This brief covers 14 crystals of three elements. The transverse speed of sound, formation energy, volume per atom and bulk modulus in the table come from my PET-OMat-S calculations in UPET.

| crystal | transverse speed of sound (km/s) | formation energy (eV/atom) | volume per atom (Å³) | bulk modulus (GPa) |
|---|---|---|---|---|
| Al2CoCu (I4/mmm) | 3.358 | −0.388 | 12.4 | 144.15 |
| Ni2AsI (P-6m2) | 1.520 | −0.017 | 17.9 | 78.82 |
| NiCuRh (P3m1) | 2.886 | 0.070 | 12.5 | 182.14 |
| Nb3W2Mo2 (Fmm2) | 2.516 | −0.021 | 16.9 | 219.93 |
| Ge3SeS2 (P2/m) | 2.665 | −0.195 | 21.0 | 60.52 |
| Sc3Ga2N5 (Immm) | 4.201 | −1.172 | 10.9 | 193.41 |
| Co3SiGe (Cmcm) | 3.136 | −0.210 | 12.0 | 182.90 |
| Si3Ge2Sn (P3m1) | 3.257 | 0.101 | 23.8 | 62.65 |
| Ta7NbN8 (P-6m2) | 3.549 | −1.099 | 10.8 | 347.70 |
| Mo6SiGe (Pm-3) | 3.533 | −0.244 | 15.0 | 234.27 |
| In2Ni3Bi2 (C2/m) | 1.822 | −0.031 | 20.0 | 83.64 |
| Al5Cu4Ag (C2/m) | 3.060 | −0.170 | 14.8 | 101.18 |
| In8As5P3 (Amm2) | 2.345 | −0.228 | 28.4 | 51.61 |
| MnFe2Co (P4/mmm) | 3.200 | 0.037 | 11.3 | 195.79 |

The volume per atom and the bulk modulus tend to move in opposite directions in this table. Compare Nb3W2Mo2 with Al2CoCu: Nb3W2Mo2 has the larger volume per atom (16.9 Å³ versus 12.4 Å³), but a bulk modulus (219.93 GPa) that is higher than that of Al2CoCu (144.15 GPa).